### Exercise: mean nearest-neighbour distance, surface energy and ionisation energy for a set of films that contain boron

The table below listed the mean nearest-neighbour distance, surface energy and ionisation energy of 9 films that contain boron, all calculated with PBEsol in Quantum ESPRESSO 7.5.

\begin{tabular}{lrrrrr}
\hline
crystal & crystal structure & film & mean nearest-neighbour distance (Å) & surface energy (J/m²) & ionisation energy (eV) \\
\hline
SrB6(311) & Pm-3m & 5.0 Å & 1.83 & 2.420 & 3.58 \\
AlBPN(010) & Cm & 7.7 Å & 1.74 & 0.769 & 4.53 \\
Al2B3As5(11-20) & R3m & 5.4 Å & 2.08 & 0.780 & 4.60 \\
AlGa2B3N6(010) & Cm & 4.3 Å & 1.58 & 1.492 & 4.98 \\
AlGaBP3(010) & Imm2 & 7.2 Å & 2.15 & 0.958 & 5.01 \\
Al2B2PN3(010) & Cm & 4.0 Å & 1.66 & 1.271 & 5.05 \\
GaBP2(11-20) & P3m1 & 5.2 Å & 2.03 & 0.792 & 5.34 \\
B5Sb2AsP2(11-20) & R3m & 3.4 Å & 1.95 & 1.025 & 5.40 \\
BP(110) & zinc blende & 16.0 Å & 1.94 & 2.223 & 5.48 \\
\hline
\end{tabular}

In this set, the ionisation energy ranged from 3.58 eV for SrB6(311) to 5.48 eV for BP(110). We found no clear connection between ionisation energy and mean nearest-neighbour distance among these crystals. Nearly equal ionisation energies did not mean similar mean nearest-neighbour distances: AlGaBP3(010) and Al2B2PN3(010), at 5.01 eV and 5.05 eV, had mean nearest-neighbour distances of 2.15 Å and 1.66 Å.